This screening covers 11 films that contain oxygen. For each crystal, the electron affinity, ionisation energy and minimum direct gap were computed at the PBE level using CP2K. The atomic positions and cell shapes were taken from a prior PBEsol relaxation.

```
crystal           crystal structure    film  electron affinity (eV)  ionisation energy (eV)  minimum direct gap (eV)
LaLuO3(001)                    Pnma  11.6 Å                     1.8                     4.8                      3.1
Mg4ZnO5(110)                   I4/m  18.9 Å                     2.2                     4.7                      2.9
Na2TaNbO6(11-20)                R-3   5.5 Å                     2.5                     6.0                      3.5
HfTiO4(001)                 P-42_1m  12.3 Å                     2.7                     5.2                      2.6
TiO2(001)                      Pnma  18.1 Å                     3.9                     6.6                      2.8
ZrTiO4(100)                    C2/m   6.1 Å                     4.1                     7.7                      3.6
MgZnCdO3(010)                    Cm   8.3 Å                     4.3                     5.6                      1.4
ZnO(001)                  rock salt  12.8 Å                     4.3                     5.1                      2.3
ZnCdO2(11-20)                   R3m   6.7 Å                     4.8                     5.8                      0.9
ScTaO4(100)                    Cmmm  10.0 Å                     6.1                     6.3                      0.4
GeSnO4(010)                    Cmmm   9.8 Å                     6.5                     7.3                      0.9
```

Of all crystals listed, ZrTiO4(100) has the largest minimum direct gap (3.6 eV). ScTaO4(100) has the smallest minimum direct gap (0.4 eV). In this table, the electron affinity mostly falls as the minimum direct gap rises. A few crystals may depart from this.

ZrTiO4(100) and Mg4ZnO5(110) run against this trend. ZrTiO4(100) has the larger minimum direct gap (3.6 eV against 2.9 eV). Yet its electron affinity is larger, at 4.1 eV against 2.2 eV. The 3 crystals that contain titanium have a mean minimum direct gap of 3.0 eV. For the others, the mean is 1.9 eV.